**Computed mean nearest-neighbour distance and surface energy of selected films with (11-20) faces**

For each of 17 films with (11-20) faces, the table lists the mean nearest-neighbour distance and surface energy. These are computed values, obtained with MACE-MPA-0 as implemented in MACE 0.3.16.

```
crystal           crystal structure    film  mean nearest-neighbour distance (Å)  surface energy (J/m²)
TaN(11-20)                  WC type  10.3 Å                                 2.15                   2.66
HfTiN2(11-20)                 P-6m2   6.1 Å                                 2.06                   2.33
WMoN(11-20)                     R3m   4.3 Å                                 2.04                   2.23
TiWN2(11-20)                  P-6m2   5.7 Å                                 2.02                   2.07
AlNiCu2(11-20)                 R-3m   3.9 Å                                 2.47                   1.41
AuPt(11-20)                 WC type   5.6 Å                                 2.67                   1.34
LiTaO3(11-20)                   R3c  10.4 Å                                 1.91                   1.15
TaNbSi(11-20)                  P3m1   6.7 Å                                 2.54                   1.14
ScZnInO4(11-20)                 R3m   3.4 Å                                 1.99                   0.78
Al5As4P(11-20)                  R3m   8.0 Å                                 2.41                   0.66
ZnBeO2(11-20)                  P3m1   5.9 Å                                 1.65                   0.59
CuAuSn2(11-20)                P-6m2  10.8 Å                                 2.66                   0.59
In3AsP2(11-20)                 P3m1   4.2 Å                                 2.53                   0.45
In2TlP3(11-20)                 P3m1   4.2 Å                                 2.53                   0.42
HfAl2CdO6(11-20)              P-3m1   3.4 Å                                 1.87                   0.38
MgBeHgS3(11-20)                P3m1   3.9 Å                                 2.23                   0.18
InBP2(11-20)                   P3m1   3.7 Å                                 2.05                   0.12
```

For this set of crystals, the mean nearest-neighbour distance and the surface energy appear to vary independently of each other. Two crystals of nearly equal mean nearest-neighbour distance, HfTiN2(11-20) at 2.06 Å and InBP2(11-20) at 2.05 Å, have a clearly different surface energy, namely 2.33 J/m² and 0.12 J/m².